For 9 crystals of space group P-4m2 that contain tellurium, the maximum zone-centre phonon frequency without LO shift, lattice parameter a and formation energy were calculated with PET-OMAD-S, using UPET 0.3.1. The results are given in the following table. The mean atomic mass required no calculation of the crystal and was obtained from the formula alone.

\begin{tabular}{lrrrr}
\hline
crystal & mean atomic mass (u) & max. phonon at Γ, no LO shift (cm⁻¹) & a (Å) & formation energy (eV/atom) \\
\hline
In3CuSb2Te2 & 113 & 181.59 & 4.518 & -0.139 \\
Hg4Te3Se & 158 & 146.07 & 4.549 & -0.145 \\
ZnPbTe2 & 132 & 158.36 & 4.480 & -0.184 \\
ZnHg3Te4 & 147 & 172.39 & 4.515 & -0.194 \\
MgCu2Te2 & 81 & 254.31 & 4.606 & -0.218 \\
Cd4Te3Se & 114 & 168.94 & 4.524 & -0.417 \\
KNaHgTe2 & 104 & 159.93 & 5.151 & -0.443 \\
MgCdTe2 & 98 & 251.63 & 4.577 & -0.599 \\
CsKMgTe2 & 90 & 228.99 & 5.148 & -0.723 \\
\hline
\end{tabular}

The lattice parameter a and the formation energy tended to move in opposite directions: where the lattice parameter a was larger, the formation energy was usually lower. This did not hold for In3CuSb2Te2 and ZnPbTe2. The lattice parameter a of In3CuSb2Te2, 4.518 Å, exceeded that of ZnPbTe2, 4.480 Å, but the formation energy of In3CuSb2Te2 was higher, at -0.139 eV/atom against -0.184 eV/atom. The lattice parameter a ranged from 4.480 Å for ZnPbTe2 to 5.151 Å for KNaHgTe2.

Calculations of this kind did not establish whether all of these crystals could be made, and some of them existed only on paper.